Calculated bulk modulus, lattice parameter a and shear modulus of crystals of space group Pmmm that contain mercury

For 7 crystals of space group Pmmm that contain mercury we collect here the bulk modulus, lattice parameter a and shear modulus, obtained from calculations with PET-OMat-S in UPET.

| crystal | bulk modulus (GPa) | a (Å) | shear modulus (GPa) |
|---|---|---|---|
| Hg2Sn2TeS3 | 50.9 | 4.06 | 19 |
| Mg3HgTe2Se2 | 49.5 | 4.16 | 18 |
| HgPt10Si2Pb | 179.9 | 4.02 | 47 |
| Ti2HgSn | 100.7 | 3.04 | 36 |
| Mn2Al4NiHg | 117.2 | 2.85 | 47 |
| Mn2HgSn | 52.2 | 3.07 | 25 |
| Fe3Ni4Hg | 116.9 | 3.64 | 67 |

Crystals with a higher bulk modulus mostly show a higher shear modulus too, even if a few do not follow this pattern. Compare HgPt10Si2Pb with Fe3Ni4Hg. Although HgPt10Si2Pb has the higher bulk modulus (179.9 GPa versus 116.9 GPa), its shear modulus of 47 GPa is lower than that of Fe3Ni4Hg, which is 67 GPa. Mn2Al4NiHg and Fe3Ni4Hg have almost equal bulk modulus, 117.2 GPa and 116.9 GPa, yet their shear modulus is quite different: 47 GPa for the first and 67 GPa for the second.